### Results for crystals that contain tin, maximum zone-centre phonon frequency without LO shift and elastic constant C44

The table below lists maximum zone-centre phonon frequency without LO shift and elastic constant C44 for 10 crystals that contain tin, all calculated with MACE-MPA-0 in MACE.

```
crystal          structure  max. phonon at Γ, no LO shift (cm⁻¹)  C44 (GPa)
Si5SnC6                 R3                                   801        107
Ni5Sn                  R32                                   260         53
SnC                 P6_3mc                                   509         41
LiTbSn        half-Heusler                                   372         33
Ba2Zr3SnO9          P4/mmm                                   747         28
SiGeSn2O8              I-4                                   822         27
Au3PdSn4             P-3m1                                   170         22
Cs2SnI6              Fm-3m                                   148          5
Ag2Au3Pt4Sn3         P-3m1                                   149          4
Cu2Ag2Au3Sn2          P3m1                                   143          2
```

In general, a higher maximum zone-centre phonon frequency without LO shift comes with a higher elastic constant C44 in this table. An exception shows up with SiGeSn2O8, whose maximum zone-centre phonon frequency without LO shift of 822 cm⁻¹ is higher than that of Ni5Sn (260 cm⁻¹). Its elastic constant C44, 27 GPa, is nonetheless lower than the 53 GPa of Ni5Sn. For the 3 entries that contain gold, the mean elastic constant C44 comes to 9 GPa. The remaining crystals average 42 GPa.